Calculated mean nearest-neighbour distance and band gap of crystals of space group Fm-3m

Using VASP, I obtained the mean nearest-neighbour distance and band gap of 16 crystals of space group Fm-3m at the r2SCAN level. These calculated values are listed in the table.

```
crystal    mean nearest-neighbour distance (Å)  band gap (eV)
In3Au                                    3.133           0.00
ThC12                                    1.578           0.00
Sr2TiFeO6                                2.062           0.00
K3Ba                                     4.587           0.00
TaNbCo6                                  2.547           0.00
Cu3Sn                                    2.636           0.00
Sr2HfFeO6                                2.075           0.00
Mn3Si                                    2.413           0.00
K3P                                      3.420           1.45
Sr2VInO6                                 2.085           1.97
Rb2HfI6                                  3.127           2.44
K3SbCl6                                  2.920           3.68
Sr2NbInO6                                2.171           4.15
Cs3ScCl6                                 2.876           4.65
Cs2LiYCl6                                2.829           5.49
Na3AlF6                                  2.024           7.11
```

Knowing the band gap of a crystal here gives no clear indication of its mean nearest-neighbour distance.